### The surface energy, work function, net spin moment per atom and density of states near the Fermi level of films with (10-10) faces

The table below lists the surface energy, work function, net spin moment per atom and density of states near the Fermi level of 9 films with (10-10) faces, calculated with PBE in GPAW 26.7.0.

```
crystal         crystal structure    film  surface energy (J/m²)  work function (eV)  net moment per atom (μB)  DOS within 0.2 eV of the Fermi level (states/eV per atom)
MnSb(10-10)             NiAs type  10.6 Å                    0.8                4.56                       1.7                                                      0.563
FeNi(10-10)                  R-3m   5.1 Å                    2.2                4.55                       1.8                                                      1.101
FeGe(10-10)                P6/mmm   7.2 Å                    1.3                4.49                       0.9                                                      0.870
CoRh(10-10)                  R-3m   5.3 Å                    2.2                4.63                       1.4                                                      1.531
MnZnTe2(10-10)              P-3m1   3.6 Å                    0.3                4.60                       1.2                                                      0.383
CrSe(10-10)             NiAs type   6.5 Å                    0.4                4.55                       2.0                                                      0.378
MnNiTe2(10-10)              P-3m1  10.5 Å                    0.4                4.69                       0.9                                                      0.567
Fe2Ni(10-10)                P-3m1   3.5 Å                    2.2                4.12                       2.2                                                      1.201
VP(10-10)               NiAs type   8.1 Å                    1.6                4.76                       0.2                                                      0.821
```

On the whole, the work function is smaller where the net spin moment per atom is larger. MnSb(10-10) departs from this tendency: its net spin moment per atom is larger than that of FeGe(10-10) (1.7 μB against 0.9 μB), yet its work function is larger (4.56 eV against 4.49 eV).